### Results for crystals that contain palladium: transverse speed of sound and maximum zone-centre phonon frequency without LO shift

Calculations with PET-OMat-S in UPET yield the transverse speed of sound and maximum zone-centre phonon frequency without LO shift for 16 crystals that contain palladium. These values make up the table. The mean atomic mass in the table comes from the chemical formula, not from the calculations.

```json
[
  {"crystal": "PdBiSb (P-1)", "mean atomic mass (u)": 145.7, "transverse speed of sound (km/s)": 1.258, "max. phonon at Γ, no LO shift (cm⁻¹)": 161},
  {"crystal": "PdPt (P4/mmm)", "mean atomic mass (u)": 150.8, "transverse speed of sound (km/s)": 1.658, "max. phonon at Γ, no LO shift (cm⁻¹)": 200},
  {"crystal": "Eu2AlPd2 (Fdd2)", "mean atomic mass (u)": 108.7, "transverse speed of sound (km/s)": 1.742, "max. phonon at Γ, no LO shift (cm⁻¹)": 302},
  {"crystal": "In2Ni2Pd (P3m1)", "mean atomic mass (u)": 90.7, "transverse speed of sound (km/s)": 1.871, "max. phonon at Γ, no LO shift (cm⁻¹)": 246},
  {"crystal": "PdIrSi (P-62m)", "mean atomic mass (u)": 108.9, "transverse speed of sound (km/s)": 1.981, "max. phonon at Γ, no LO shift (cm⁻¹)": 378},
  {"crystal": "VPd3Pt2Si3 (Pm)", "mean atomic mass (u)": 93.8, "transverse speed of sound (km/s)": 2.097, "max. phonon at Γ, no LO shift (cm⁻¹)": 376},
  {"crystal": "KEuZn5Pd5 (Cmm2)", "mean atomic mass (u)": 87.5, "transverse speed of sound (km/s)": 2.151, "max. phonon at Γ, no LO shift (cm⁻¹)": 247},
  {"crystal": "PdRuSi2 (P4/mmm)", "mean atomic mass (u)": 65.9, "transverse speed of sound (km/s)": 2.198, "max. phonon at Γ, no LO shift (cm⁻¹)": 376},
  {"crystal": "Y2Pd2SiTe (R3m)", "mean atomic mass (u)": 91.1, "transverse speed of sound (km/s)": 2.289, "max. phonon at Γ, no LO shift (cm⁻¹)": 239},
  {"crystal": "YPd4B (P6/mmm)", "mean atomic mass (u)": 87.6, "transverse speed of sound (km/s)": 2.395, "max. phonon at Γ, no LO shift (cm⁻¹)": 587},
  {"crystal": "Ni4PdPt3Si8 (Pm)", "mean atomic mass (u)": 71.9, "transverse speed of sound (km/s)": 2.656, "max. phonon at Γ, no LO shift (cm⁻¹)": 445},
  {"crystal": "FeNi4Pd2 (C2/m)", "mean atomic mass (u)": 71.9, "transverse speed of sound (km/s)": 2.786, "max. phonon at Γ, no LO shift (cm⁻¹)": 265},
  {"crystal": "Fe3Co2Ni6Pd (Pm)", "mean atomic mass (u)": 62.0, "transverse speed of sound (km/s)": 2.924, "max. phonon at Γ, no LO shift (cm⁻¹)": 281},
  {"crystal": "Zr2TiPdSi4 (Pm)", "mean atomic mass (u)": 56.1, "transverse speed of sound (km/s)": 2.976, "max. phonon at Γ, no LO shift (cm⁻¹)": 397},
  {"crystal": "PdRuSi2 (P2_1)", "mean atomic mass (u)": 65.9, "transverse speed of sound (km/s)": 3.027, "max. phonon at Γ, no LO shift (cm⁻¹)": 376},
  {"crystal": "Ti2V2PdSi3 (Pm)", "mean atomic mass (u)": 48.5, "transverse speed of sound (km/s)": 3.249, "max. phonon at Γ, no LO shift (cm⁻¹)": 418}
]
```

At 3.249 km/s, the transverse speed of sound of Ti2V2PdSi3 is the highest in the table. At the other end stands PdBiSb, with 1.258 km/s. The transverse speed of sound and the mean atomic mass broadly run in opposite directions. VPd3Pt2Si3 and In2Ni2Pd form an exception. The transverse speed of sound of VPd3Pt2Si3 (2.097 km/s) is higher than that of In2Ni2Pd (1.871 km/s). Even so, the mean atomic mass of VPd3Pt2Si3 (93.8 u) is higher than that of In2Ni2Pd (90.7 u).